We ran r2SCAN calculations in VASP for 16 arsenic-doped crystals. The table shows the resulting density of states near the Fermi level and substitution energy.

```
crystal     crystal structure                      defect  DOS within 0.4 eV of the Fermi level (states/eV per atom)  substitution energy (eV)
Nb5Si3               P6_3/mcm  As-doped, cell of 32 atoms                                                       0.58                     −0.05
YSi3                   I4/mmm  As-doped, cell of 32 atoms                                                       0.34                     −0.06
TiTaSi4                  Amm2  As-doped, cell of 30 atoms                                                       0.42                      1.04
V3Ge                    Pm-3n  As-doped, cell of 32 atoms                                                       1.15                     −0.61
Ru                        hcp  As-doped, cell of 36 atoms                                                       0.82                      0.80
PtSe                 P4_2/mmc  As-doped, cell of 32 atoms                                                       0.41                      0.74
Si5Ge3C2                   Cm  As-doped, cell of 30 atoms                                                       0.11                      0.01
Li3Zn                   Fm-3m  As-doped, cell of 32 atoms                                                       0.35                     −2.51
Ta2WMoP4                 Amm2  As-doped, cell of 24 atoms                                                       0.32                      0.94
Re3SnTe4S4                R3m  As-doped, cell of 48 atoms                                                       0.40                      0.91
Si3C                     P3m1  As-doped, cell of 36 atoms                                                       0.19                      0.89
TiPt3Si4                   Pm  As-doped, cell of 32 atoms                                                       0.45                      0.38
YSi2                 I4_1/amd  As-doped, cell of 30 atoms                                                       0.41                      0.02
Ge7Pb                    Pmm2  As-doped, cell of 32 atoms                                                       0.13                      0.19
Nb3Sn                   Pm-3n  As-doped, cell of 32 atoms                                                       1.03                     −0.80
WP2                      C2/m  As-doped, cell of 36 atoms                                                       0.30                      0.54
```

Of all crystals here, As-doped TiTaSi4 has the highest substitution energy (1.04 eV) and As-doped Li3Zn the lowest substitution energy (−2.51 eV). Knowing the substitution energy of a crystal here does not tell much about its density of states near the Fermi level.